# Comparison of distance to the site's neighbours, maximum gap near the Fermi level and change in volume per atom across point defects in crystals that contain carbon

For 10 point defects in crystals that contain carbon, the distance to the site's neighbours, maximum gap near the Fermi level and change in volume per atom were calculated with PBEsol, using VASP, and the results are collected in the following table.

```
crystal  crystal structure                      defect  mean distance to neighbours (Å)  max. gap near the Fermi level (eV)  change in volume (%)
Si5SnC6                 R3   N-doped, cell of 48 atoms                             1.95                               2.271                  -0.2
TiSi5C6               P3m1                     16.7% N                             1.92                               0.583                  -1.4
CO2                 P3_121   B-doped, cell of 27 atoms                             1.46                               6.223                   2.3
SiC               wurtzite  Ge-doped, cell of 48 atoms                             1.96                               2.128                   0.6
Na2PdC2              P-3m1  Ag-doped, cell of 30 atoms                             2.00                               0.615                   0.2
Si7SnC8                R3m                     12.5% N                             2.06                               0.594                  -1.0
Si2CN4                Aea2  Ge-doped, cell of 28 atoms                             1.66                               2.660                  -2.4
SnC                 P6_3mc   N-doped, cell of 32 atoms                             2.20                               0.322                   0.3
ZrSiC2                P3m1  Hf-doped, cell of 32 atoms                             2.12                               0.733                  -0.2
HfSiC2                P3m1  Ga-doped, cell of 36 atoms                             2.09                               0.578                   1.0
```

On the whole, a larger distance to the site's neighbours is accompanied by a smaller maximum gap near the Fermi level, though some exceptions occur. Exceptions do occur. For Hf-doped ZrSiC2, a distance to the site's neighbours of 2.12 Å is found together with a maximum gap near the Fermi level of 0.733 eV, and for TiSi5C6 with 16.7% N, a distance to the site's neighbours of 1.92 Å together with a maximum gap near the Fermi level of 0.583 eV. Thus Hf-doped ZrSiC2 has the larger distance to the site's neighbours, but its maximum gap near the Fermi level is larger. Of the crystals listed, N-doped SnC has the largest distance to the site's neighbours (2.20 Å), while B-doped CO2 has the smallest distance to the site's neighbours (1.46 Å).